# Outward shift of the neighbours, density of states near the Fermi level and maximum shift of a host atom of point defects in crystals that contain oxygen

I calculated the outward shift of the neighbours, density of states near the Fermi level and maximum shift of a host atom of 9 point defects in crystals that contain oxygen with r2SCAN. The program used was the unnamed code. The results are collected in the table.

```
crystal	crystal structure	defect	mean outward shift of neighbours (Å)	DOS within 0.4 eV of the Fermi level (states/eV per atom)	max. shift of a host atom (Å)
RuO2	rutile	O vacancy, cell of 23 atoms	0.03	0.61	0.1
Sr3NbAl2O9	P-3m1	Nb-on-Al antisite, cell of 45 atoms	0.04	0.24	0.1
Ti2NbWO8	Cm	W-on-Ti antisite (site 1 of 2), cell of 36 atoms	-0.02	0.25	0.2
Ba2NbFeO6	P4/mmm	O vacancy (next to 1 Fe and 1 Nb), cell of 29 atoms	0.01	0.17	0.2
Zr4O	R-3	Zr vacancy (14-fold site), cell of 29 atoms	0.14	0.71	0.2
BaNb2PbO6	P4/mmm	Ba vacancy, cell of 39 atoms	0.05	0.25	0.3
RuWO4	P-42_1m	O vacancy (next to 1 Ru and 2 W), cell of 23 atoms	-0.16	0.20	0.4
ZnCuO2	P3m1	O vacancy (site 1 of 6), cell of 47 atoms	0.38	0.57	0.5
YWO4	Cmmm	O vacancy (4-fold site), cell of 23 atoms	-0.21	0.12	0.6
```

The O vacancy in ZnCuO2 has an outward shift of the neighbours of 0.38 Å. This is the largest outward shift of the neighbours in the table. The O vacancy in YWO4 has the smallest outward shift of the neighbours, at -0.21 Å. The density of states near the Fermi level and the outward shift of the neighbours seem to rise together. There may be exceptions to this. Comparing the O vacancy in RuO2 and the Ba vacancy in BaNb2PbO6 shows an exception. The density of states near the Fermi level is higher for the O vacancy in RuO2 (0.61 states/eV per atom) than for the Ba vacancy in BaNb2PbO6 (0.25 states/eV per atom). The outward shift of the neighbours, however, is smaller for the O vacancy in RuO2 (0.03 Å) than for the Ba vacancy in BaNb2PbO6 (0.05 Å). The mean outward shift of the neighbours differs between two groups. It is -0.13 Å for the 3 crystals that contain tungsten. It is 0.11 Å for the others.